Calculated maximum zone-centre phonon frequency without LO shift and volume per atom of crystals of space group Pn-3m that contain oxygen

Here the calculated maximum zone-centre phonon frequency without LO shift and volume per atom are shown for 6 crystals of space group Pn-3m that contain oxygen. The values come from PET-OMat-S calculations carried out in UPET 0.3.1.

| crystal | max. phonon at Γ, no LO shift (cm⁻¹) | volume per atom (Å³) |
|---|---|---|
| In2O | 250 | 22.8 |
| Hg2O | 315 | 24.6 |
| Na2O | 419 | 21.5 |
| Ag2O | 515 | 18.6 |
| Cu2O | 617 | 13.1 |
| Li2O | 722 | 12.2 |

The volume per atom ranges from 12.2 Å³ for Li2O to 24.6 Å³ for Hg2O. Across most of the table, the crystals with a larger volume per atom are the ones with a lower maximum zone-centre phonon frequency without LO shift. In2O and Hg2O are one counterexample. The volume per atom of Hg2O (24.6 Å³) is larger than that of In2O (22.8 Å³), but the maximum zone-centre phonon frequency without LO shift of Hg2O (315 cm⁻¹) is higher than that of In2O (250 cm⁻¹).